### Overview of distance to the site's neighbours and change in volume per atom in point defects in crystals that contain sulfur

Each row below is one of 7 point defects in crystals that contain sulfur, with its distance to the site's neighbours and change in volume per atom as calculated by VASP using BEEF-vdW.

\begin{tabular}{lrrrr}
\hline
crystal & crystal structure & defect & mean distance to neighbours (Å) & change in volume (\%) \\
\hline
Co5NiS8 & F-43m & Au-doped, cell of 56 atoms & 2.3895 & 1.55 \\
CdS & zinc blende & I-doped, cell of 32 atoms & 3.0474 & 3.75 \\
Cu3SbS4 & I-42m & Bi-doped, cell of 32 atoms & 2.6404 & 1.14 \\
ZnS & zinc blende & Bi-doped, cell of 32 atoms & 2.6474 & 3.46 \\
ZnCu2GeS4 & I-42m & Ga-doped, cell of 40 atoms & 2.3157 & -0.02 \\
CdAg2SnSeS3 & Cm & Hg-doped, cell of 32 atoms & 2.6757 & 1.47 \\
Cu2ZnSnS4 & I-4 & Be-doped, cell of 32 atoms & 2.1648 & -2.08 \\
\hline
\end{tabular}

As a rule of thumb for this set, the larger the change in volume per atom, the larger the distance to the site's neighbours, with some exceptions. An example that goes the other way: the change in volume per atom of Au-doped Co5NiS8 (1.55 %) is larger than that of Bi-doped Cu3SbS4 (1.14 %), and still Au-doped Co5NiS8 has a smaller distance to the site's neighbours, 2.3895 Å compared with 2.6404 Å. Grouping the rows helps here: the crystals that contain copper, 3 in all, have a mean change in volume per atom of -0.32 %, and the others have a mean of 2.56 %.